# Crystals of three elements: calculated volume per atom and longitudinal speed of sound

Here I report calculated volume per atom and longitudinal speed of sound for 11 crystals of three elements. All values come from PET-OMAD-S+D3(BJ) calculations carried out in UPET 0.3.1.

```
crystal    structure  volume per atom (Å³)  longitudinal speed of sound (km/s)
GaIn2Sb3        Imm2                  31.3                               3.587
ZnCd3Se4          Cm                  25.8                               3.683
In2SbP          P3m1                  28.8                               3.817
In7Sb2As5        R3m                  29.0                               3.825
ZnCdSe2         P3m1                  24.4                               3.854
Ga2In3As5       Imm2                  25.1                               4.196
GaAlSb2        I-42d                  27.9                               4.270
Sr2SeS        P4/mmm                  27.1                               4.599
Al4SbAs3         R3m                  23.6                               5.238
Ga5In3N8        P3m1                  12.7                               6.256
Sc6GaN7         R-3m                  10.6                               9.154
```

At the upper end of the volume per atom values lies GaIn2Sb3 with 31.3 Å³. At the lower end lies Sc6GaN7 with 10.6 Å³. Across the table, the longitudinal speed of sound and the volume per atom broadly move in opposite directions. An exception: Sr2SeS has a higher longitudinal speed of sound than ZnCdSe2 (4.599 km/s against 3.854 km/s), yet its volume per atom of 27.1 Å³ is larger than the 24.4 Å³ of ZnCdSe2. The mean volume per atom is 28.1 Å³ for the 5 crystals that contain antimony and 20.9 Å³ for those that do not.